## Computed elastic constant C33, elastic constant C12 and elastic constant C11 for crystals that contain gold

Below are 13 crystals that contain gold with their elastic constant C33, elastic constant C12 and elastic constant C11, each calculated with SevenNet-0 using SevenNet 0.13.0.

| crystal | C33 (GPa) | C12 (GPa) | C11 (GPa) |
|---|---|---|---|
| AlAuTeSe (R3m) | 48.78 | 57.8 | 81.53 |
| CaAuAs (P6_3/mmc) | 54.74 | 87.4 | 105.17 |
| Gd2AuSb4 (P-4m2) | 67.94 | 72.0 | 88.81 |
| NaAuC2N2 (R-3) | 90.92 | 11.7 | 24.44 |
| CuAu5Sn6 (P-3m1) | 92.32 | 66.3 | 77.83 |
| CoAu5Sn6 (P-3m1) | 103.23 | 71.5 | 90.77 |
| Ag5Au4 (I4/mmm) | 124.05 | 96.2 | 125.31 |
| InAgAuPd (P3m1) | 155.04 | 85.3 | 73.76 |
| Zr3Au4 (R-3) | 169.83 | 137.3 | 166.45 |
| InAuPd (P6_3/mmc) | 173.57 | 123.8 | 116.50 |
| In2NiAuPd2 (P3m1) | 182.20 | 125.5 | 153.93 |
| Ni5Au3 (I4/mmm) | 187.98 | 151.9 | 242.83 |
| Nb2Au3 (I4/mmm) | 217.11 | 179.1 | 153.87 |

The elastic constant C11 ranges from 24.44 GPa for NaAuC2N2 to 242.83 GPa for Ni5Au3. As a rule, the elastic constant C12 is higher where the elastic constant C11 is higher, with some exceptions. AlAuTeSe runs against this trend. Its elastic constant C11 is higher than that of InAgAuPd (81.53 GPa against 73.76 GPa), yet its elastic constant C12 is lower (57.8 GPa against 85.3 GPa). Another exception appears with Nb2Au3 and Zr3Au4. Although Zr3Au4 has the higher elastic constant C11, 166.45 GPa compared with 153.87 GPa for Nb2Au3, its elastic constant C12 of 137.3 GPa is lower than that of Nb2Au3, which is 179.1 GPa. Such calculations do not reveal whether each of these crystals can be made. A few of them exist only on paper.